For 10 crystals of two elements, the density of states near the Fermi level and Fermi velocity given here come from PBE calculations run in CP2K 2026.2. Structures used here come from an earlier relaxation with PBEsol. The formula alone fixes the mean atomic mass, so this column is not a computed result.

| crystal | structure | mean atomic mass (u) | DOS within 0.2 eV of the Fermi level (states/eV per atom) | mean Fermi velocity (×10⁵ m/s) |
|---|---|---|---|---|
| CoW2 | fluorite | 142.2 | 1.433 | 3.653 |
| CuIr | P3m1 | 127.9 | 0.810 | 4.146 |
| FePt | C2/m | 125.5 | 0.712 | 3.740 |
| IrRu3 | P-6m2 | 123.9 | 0.751 | 6.186 |
| WP | wurtzite | 107.4 | 0.657 | 4.467 |
| WC | Cmcm | 97.9 | 0.421 | 7.189 |
| Nb2Mo | I4/mmm | 93.9 | 0.771 | 6.137 |
| Ni2Pd | P-3m1 | 74.6 | 1.553 | 2.690 |
| AlTc2 | I4/mmm | 73.7 | 0.536 | 4.450 |
| FeCo3 | Cu3Au type | 58.2 | 0.925 | 3.543 |

The Fermi velocity ranges from 2.690 ×10⁵ m/s for Ni2Pd to 7.189 ×10⁵ m/s for WC. As a rule, though not strictly, the density of states near the Fermi level falls as the Fermi velocity rises in this table. Compare IrRu3 with AlTc2: the Fermi velocity is 6.186 ×10⁵ m/s against 4.450 ×10⁵ m/s, while the density of states near the Fermi level is 0.751 states/eV per atom against 0.536 states/eV per atom, so the density of states near the Fermi level of IrRu3 is higher despite its higher Fermi velocity.